### Overview of mean nearest-neighbour distance and surface energy in films that contain gallium

For 10 films that contain gallium, we calculated the mean nearest-neighbour distance and surface energy with PET-OMat-S in UPET, and the results are collected below.

```
crystal          crystal structure   film  mean nearest-neighbour distance (Å)  surface energy (J/m²)
Ca2GaAg(010)                  Amm2  4.1 Å                                2.873                    0.6
CaGa2(11-20)              P6_3/mmc  9.0 Å                                2.787                    0.9
Sc4GaPt3(11-20)               R-3m  9.3 Å                                2.744                    1.1
ZrGa3(100)                  I4/mmm  4.0 Å                                2.642                    1.2
MnGa(110)                   P4/mmm  7.6 Å                                2.621                    1.3
Ga2SbP(11-20)                 R-3m  7.4 Å                                2.573                    0.4
GaInAs2(010)                    Cm  4.2 Å                                2.489                    0.4
AlGaSbAs(11-20)                R3m  4.2 Å                                2.486                    0.4
GaAs(110)              zinc blende  8.0 Å                                2.471                    0.5
MnGaNi2(100)                I4/mmm  5.7 Å                                2.467                    1.8
```

There is no clear trend linking the surface energy to the mean nearest-neighbour distance in this set. In this set, MnGaNi2(100) has the smallest mean nearest-neighbour distance, at 2.467 Å, and Ca2GaAg(010) the largest mean nearest-neighbour distance, at 2.873 Å.